Table 1 gives calculated values of volume per atom, effective hole mass and bulk modulus for 11 crystals that contain sulfur. The calculations used PBEsol and were run in VASP.

| crystal | volume per atom (Å³) | hole mass (mₑ) | bulk modulus (GPa) |
|---|---|---|---|
| Cd4Te3S (Cm) | 31.7 | 0.1 | 45 |
| Ba3PbS4 (Pm-3m) | 30.7 | 0.2 | 48 |
| Cd4TeSe2S (P-42m) | 28.7 | 0.2 | 51 |
| Mg2Zn2Te3S (Cm) | 27.8 | 0.3 | 47 |
| BaHfS3 (P3m1) | 24.4 | 0.8 | 68 |
| MgPb2SeS2 (I4/mmm) | 24.1 | 0.4 | 56 |
| Mg6Te4SeS (C2/m) | 23.4 | 0.5 | 55 |
| ZnCd2S3 (I-4m2) | 22.8 | 0.3 | 67 |
| Al2CuAgS4 (I-42m) | 19.3 | 0.5 | 83 |
| Zn3BeS4 (P3m1) | 18.0 | 0.5 | 82 |
| BPSO3 (P1) | 12.8 | 2.1 | 54 |

Where the bulk modulus is higher, the volume per atom is usually smaller. BaHfS3 runs against this tendency when compared with BPSO3. Its bulk modulus is higher, with 68 GPa as opposed to 54 GPa. Its volume per atom, however, is larger, with 24.4 Å³ as opposed to 12.8 Å³. A mean bulk modulus of 50 GPa is found for the 4 crystals that contain tellurium. The other crystals give a mean of 65 GPa.